## Calculated basal-plane product of resistivity and mean free path and c-axis thermal expansion coefficient at 300 K of crystals of space group P-3m1

The table lists the basal-plane product of resistivity and mean free path and c-axis thermal expansion coefficient at 300 K of 7 crystals of space group P-3m1. All values were calculated with PBEsol in VASP.

```
crystal   basal-plane product of resistivity and mean free path (×10⁻¹⁶ Ω m²)  c-axis thermal expansion coefficient at 300 K (×10⁻⁶/K)
RhRu                                                                      4.4                                                     7.51
IrRu                                                                      4.9                                                     7.10
VMoC2                                                                     7.3                                                     2.09
Ga3Ni2                                                                   11.1                                                    10.39
Al3Ni2                                                                   11.5                                                     8.39
In3Pd2                                                                   13.0                                                    11.52
SrAl2Si2                                                                 47.6                                                    14.71
```

SrAl2Si2 has the largest basal-plane product of resistivity and mean free path of the table, 47.6 ×10⁻¹⁶ Ω m². RhRu has the smallest, 4.4 ×10⁻¹⁶ Ω m². Crystals with a larger basal-plane product of resistivity and mean free path mostly have a larger c-axis thermal expansion coefficient at 300 K as well. VMoC2 and RhRu go against this tendency. VMoC2 has the larger basal-plane product of resistivity and mean free path, 7.3 ×10⁻¹⁶ Ω m² against 4.4 ×10⁻¹⁶ Ω m². Yet its c-axis thermal expansion coefficient at 300 K is smaller, 2.09 ×10⁻⁶/K against 7.51 ×10⁻⁶/K.